The table below gives the net spin moment per atom and degree of spin polarisation near the Fermi level of 13 crystals that contain zirconium, all calculated with PBE in Quantum ESPRESSO.

```
crystal,structure,net moment per atom (μB),degree of spin polarisation (%)
Zr2Co3Os,R-3m,0.2,11.0
ZrFe2,cubic Laves,1.0,11.7
Zr2HfVN4,Pmm2,0.2,19.2
ZrTiN2,P-6m2,0.1,24.2
Zr2VN3,I4/mmm,0.3,33.2
Zr2FeCo3,R-3m,0.5,34.6
ZrCuN2,R-3m,0.2,39.2
ZrFePd,Imma,0.5,40.1
ZrMn2,cubic Laves,0.5,42.9
ZrHf2CrC4,C2/m,0.2,50.6
ZrTi2PbO6,R32,0.2,69.7
ZrHfCr2N4,P2/m,0.5,77.7
ZrRuPb2O6,C2/m,0.2,98.2
```

Comparing degree of spin polarisation near the Fermi level with net spin moment per atom across these crystals, I find no recognisable pattern.